For 9 crystals of space group P-43m I calculated the band gaps with PBE+D3(BJ) in Quantum ESPRESSO. The results are in the table that follows. The crystal structures were relaxed beforehand with PBE. The mean atomic mass in the table is not a calculated result. It follows directly from the chemical formula.

<table>
<tr><th>crystal</th><th>band gap (eV)</th><th>mean atomic mass (u)</th></tr>
<tr><td>SiSn3C4</td><td>1.644</td><td>54</td></tr>
<tr><td>GaIn3N4</td><td>0.000</td><td>59</td></tr>
<tr><td>Si4GeC3</td><td>0.000</td><td>28</td></tr>
<tr><td>In4PN3</td><td>0.000</td><td>67</td></tr>
<tr><td>Al3BAs4</td><td>0.539</td><td>49</td></tr>
<tr><td>Ga3InN4</td><td>0.840</td><td>48</td></tr>
<tr><td>SiGe4Sn3</td><td>0.000</td><td>84</td></tr>
<tr><td>Al3BN4</td><td>3.361</td><td>18</td></tr>
<tr><td>Al3BP4</td><td>1.046</td><td>27</td></tr>
</table>

Crystals with a higher mean atomic mass tend to have a smaller band gap, though not in every case. An example against the trend: SiSn3C4 has a higher mean atomic mass than Si4GeC3, 54 u compared with 28 u, and still a larger band gap, 1.644 eV compared with 0.000 eV. Crystals that contain boron (3 of them) average 1.649 eV in band gap, while the remaining ones average 0.414 eV. The band gap goes down step by step in Al3BN4 3.361 eV, Al3BP4 1.046 eV, Al3BAs4 0.539 eV, as one element is exchanged for the element below it in the same group.